**Calculated outward shift of the neighbours, defect formation energy and maximum gap near the Fermi level for point defects in crystals that contain yttrium**

For 9 point defects in crystals that contain yttrium we calculated outward shift of the neighbours, defect formation energy and maximum gap near the Fermi level with r2SCAN+rVV10, using the unnamed plane-wave code, and collected the results in the table.

| crystal | crystal structure | defect | mean outward shift of neighbours (Å) | defect formation energy (eV) | max. gap near the Fermi level (eV) |
|---|---|---|---|---|---|
| YNbO4 | C2/c | O vacancy (3-fold site), cell of 23 atoms | −0.13 | 6.55 | 2.91 |
| YScInN3 | P3m1 | In-on-Sc antisite (site 1 of 2), cell of 36 atoms | 0.05 | 4.48 | 1.54 |
| Y3Sc4InN8 | Pmmm | Y-on-Sc antisite, cell of 32 atoms | 0.07 | 0.21 | 0.64 |
| LaY3O6 | P3m1 | La-on-Y antisite (site 3 of 3), cell of 30 atoms | 0.07 | 0.47 | 4.52 |
| Y2CS | R-3m | Y vacancy, cell of 27 atoms | 0.13 | 7.70 | 0.53 |
| YTaO4 | P2/c | Y vacancy, cell of 23 atoms | 0.14 | 15.88 | 3.08 |
| Y2Mn2O7 | Fd-3m | Mn vacancy, cell of 43 atoms | 0.15 | 12.47 | 1.14 |
| Y2ScAlO6 | R3 | Y vacancy (site 2 of 2), cell of 39 atoms | 0.24 | 13.63 | 4.82 |
| La3YO6 | P3m1 | La vacancy (site 1 of 3), cell of 39 atoms | 0.40 | 13.51 | 3.28 |

For the outward shift of the neighbours, the two ends of the table are the O vacancy in YNbO4 at −0.13 Å and the La vacancy in La3YO6 at 0.40 Å. There is a tendency for the defect formation energy to be higher in crystals whose outward shift of the neighbours is larger.

The tendency does not hold for the Y-on-Sc antisite in Y3Sc4InN8 and the O vacancy in YNbO4. The outward shift of the neighbours of the Y-on-Sc antisite in Y3Sc4InN8 is larger, at 0.07 Å against −0.13 Å, but its defect formation energy is lower: 0.21 eV against 6.55 eV. Likewise, the La vacancy in La3YO6 has a larger outward shift of the neighbours than the Y vacancy in YTaO4 (0.40 Å and 0.14 Å), but the defect formation energy of the La vacancy in La3YO6 is lower, at 13.51 eV for the La vacancy in La3YO6 against 15.88 eV for the Y vacancy in YTaO4.